Listed are 15 crystals that contain tin together with their density, minimum optical phonon frequency and bulk modulus. The values were calculated in SevenNet with SevenNet-0.

<table>
<tr><th>crystal</th><th>structure</th><th>density (g/cm³)</th><th>min. optical phonon at Γ (cm⁻¹)</th><th>bulk modulus (GPa)</th></tr>
<tr><td>SiGe2SnO8</td><td>Cmmm</td><td>5.822</td><td>154.1</td><td>202.40</td></tr>
<tr><td>SiGeSn2O8</td><td>I-4</td><td>6.162</td><td>91.7</td><td>179.74</td></tr>
<tr><td>Ti2MnSnO6</td><td>R3</td><td>4.976</td><td>91.5</td><td>120.08</td></tr>
<tr><td>Ni3Sn3Bi</td><td>Cm</td><td>9.252</td><td>60.9</td><td>91.61</td></tr>
<tr><td>CuAg2Sn</td><td>P2_1/m</td><td>9.263</td><td>60.3</td><td>79.58</td></tr>
<tr><td>BaZr2SnO6</td><td>Pmm2</td><td>5.773</td><td>58.0</td><td>112.62</td></tr>
<tr><td>CoNiSn2</td><td>Pmma</td><td>8.497</td><td>53.1</td><td>119.31</td></tr>
<tr><td>Ni2CuAg3Sn2</td><td>P-4m2</td><td>9.512</td><td>49.4</td><td>102.84</td></tr>
<tr><td>Ge3SnTe3Se</td><td>Cm</td><td>5.785</td><td>47.1</td><td>30.16</td></tr>
<tr><td>SrCaPd8Sn4</td><td>I422</td><td>8.431</td><td>43.6</td><td>106.59</td></tr>
<tr><td>Cu3AuSn4</td><td>P2/m</td><td>8.787</td><td>27.9</td><td>81.26</td></tr>
<tr><td>MgSn4Se2S3</td><td>Cm</td><td>4.992</td><td>24.4</td><td>44.57</td></tr>
<tr><td>HfSi2SnO8</td><td>C2</td><td>3.121</td><td>24.3</td><td>29.75</td></tr>
<tr><td>Co3Pt4Sn4</td><td>P3m1</td><td>12.889</td><td>19.8</td><td>142.03</td></tr>
<tr><td>Sn6Te5Se</td><td>C2/m</td><td>6.174</td><td>−30.3</td><td>38.66</td></tr>
</table>

Within this table, the bulk modulus and the density show no clear relation to each other. Among the crystals listed, Co3Pt4Sn4 has the highest density, at 12.889 g/cm³, and HfSi2SnO8 the lowest, at 3.121 g/cm³. A mean density of 5.171 g/cm³ is found for the 5 entries that contain oxygen, compared with 8.358 g/cm³ for the rest of the table. The phonon frequencies are listed in the table. By convention, an imaginary frequency is given as a negative number, and any such frequency shows that the structure is unstable in this form.